Memo on maximum gap near the Fermi level and defect formation energy of point defects in crystals that contain tellurium

The maximum gap near the Fermi level and defect formation energy of 13 point defects in crystals that contain tellurium are tabulated below. I obtained them from calculations with PBEsol, carried out in CP2K 2026.2.

| crystal | crystal structure | defect | max. gap near the Fermi level (eV) | defect formation energy (eV) |
|---|---|---|---|---|
| Ge3PbTe4 | Cm | Pb-on-Te antisite (site 2 of 3), cell of 24 atoms | 0.21 | 1.71 |
| Cd2TeSe | C222 | Te vacancy, −3.6% biaxial strain in the (110) plane, cell of 31 atoms | 0.99 | 2.25 |
| CdTe | zinc blende | Te vacancy, cell of 31 atoms | 1.11 | 2.43 |
| MoTe2 | – | Mo vacancy, sheet, cell of 35 atoms | 0.48 | 3.16 |
| Al2TeC | R3m | O interstitial, cell of 65 atoms | 0.34 | −2.39 |
| MgZn6Te7 | R3m | Te vacancy (site 3 of 7), cell of 41 atoms | 0.94 | 2.92 |
| PbTe | rock salt | O interstitial, cell of 33 atoms | 0.41 | −0.43 |
| Sc2GeTe3Se | Imm2 | Sc vacancy (next to 2 Se and 4 Te), cell of 34 atoms | 0.25 | 3.98 |
| Ge4Te3S | Pm | Ge vacancy (next to 1 S and 5 Te), cell of 31 atoms | 0.34 | 0.68 |
| Zn3TeSeS | P3m1 | Te-on-Se antisite, cell of 24 atoms | 0.34 | 0.74 |
| Sc4Te3Se3 | C2 | Te vacancy (site 1 of 2), cell of 29 atoms | 0.60 | 2.00 |
| Ge3TeSeS | P3m1 | Se vacancy, cell of 23 atoms | 0.27 | 2.16 |
| GaInTeSe | – | Se-on-Te antisite, sheet, cell of 36 atoms | 0.51 | −0.68 |

The Te vacancy in CdTe has the largest maximum gap near the Fermi level in the table, at 1.11 eV, and the Pb-on-Te antisite in Ge3PbTe4 the smallest maximum gap near the Fermi level, at 0.21 eV. I see no clear relation between maximum gap near the Fermi level and defect formation energy in this table. Mean maximum gap near the Fermi level: 0.27 eV for the 4 crystals that contain germanium, 0.64 eV for the others. I treat the defects as neutral, with energies for exchanging atoms with the pure elements.